### Density and volume per atom across crystals that contain nitrogen

This table holds calculated values of density and volume per atom for 12 crystals that contain nitrogen. The calculations used LDA and were run in GPAW. The mean atomic mass column is computed from the chemical formula alone.

```json
[
  {"crystal": "ScInN2", "structure": "P-4m2", "mean atomic mass (u)": 47, "density (g/cm³)": 5.5, "volume per atom (Å³)": 14.3},
  {"crystal": "GaInN2", "structure": "P3m1", "mean atomic mass (u)": 53, "density (g/cm³)": 6.7, "volume per atom (Å³)": 13.2},
  {"crystal": "Sr2CaBiN", "structure": "P4/mmm", "mean atomic mass (u)": 88, "density (g/cm³)": 5.8, "volume per atom (Å³)": 25.2},
  {"crystal": "Li7Cu2N3", "structure": "R-3m", "mean atomic mass (u)": 18, "density (g/cm³)": 2.9, "volume per atom (Å³)": 10.3},
  {"crystal": "GaBN2", "structure": "Pmm2", "mean atomic mass (u)": 27, "density (g/cm³)": 4.1, "volume per atom (Å³)": 10.9},
  {"crystal": "Li7Au2N3", "structure": "R-3m", "mean atomic mass (u)": 40, "density (g/cm³)": 6.0, "volume per atom (Å³)": 11.2},
  {"crystal": "ScGa3N4", "structure": "Cm", "mean atomic mass (u)": 39, "density (g/cm³)": 5.3, "volume per atom (Å³)": 12.1},
  {"crystal": "MgGeN2", "structure": "Pna2_1", "mean atomic mass (u)": 31, "density (g/cm³)": 4.5, "volume per atom (Å³)": 11.5},
  {"crystal": "Be2SiSnN4", "structure": "Aem2", "mean atomic mass (u)": 28, "density (g/cm³)": 4.9, "volume per atom (Å³)": 9.4},
  {"crystal": "Be2SiSnN4", "structure": "I-4", "mean atomic mass (u)": 28, "density (g/cm³)": 4.9, "volume per atom (Å³)": 9.4},
  {"crystal": "ZrTaN", "structure": "P4/nmm", "mean atomic mass (u)": 95, "density (g/cm³)": 11.5, "volume per atom (Å³)": 13.8},
  {"crystal": "Ba3BiN", "structure": "Pm-3m", "mean atomic mass (u)": 127, "density (g/cm³)": 6.6, "volume per atom (Å³)": 32.2}
]
```

No crystal in the table exceeds the density of ZrTaN, and none falls below that of Li7Cu2N3. The mean atomic mass and the density tend to move together. Where the mean atomic mass is higher, the density is mostly higher too. Compare MgGeN2 and Be2SiSnN4 (Aem2): the mean atomic mass is 31 u for MgGeN2 and 28 u for Be2SiSnN4 (Aem2), while the density is 4.5 g/cm³ and 4.9 g/cm³. Against the tendency, the density of MgGeN2 is lower. The atoms of MgGeN2 are heavier than those of Be2SiSnN4 (Aem2), yet MgGeN2 has the lower density. This follows from its larger volume per atom, 11.5 Å³ compared with 9.4 Å³. Whether each of these crystals can actually be made is not settled by such calculations, and some are known only on paper.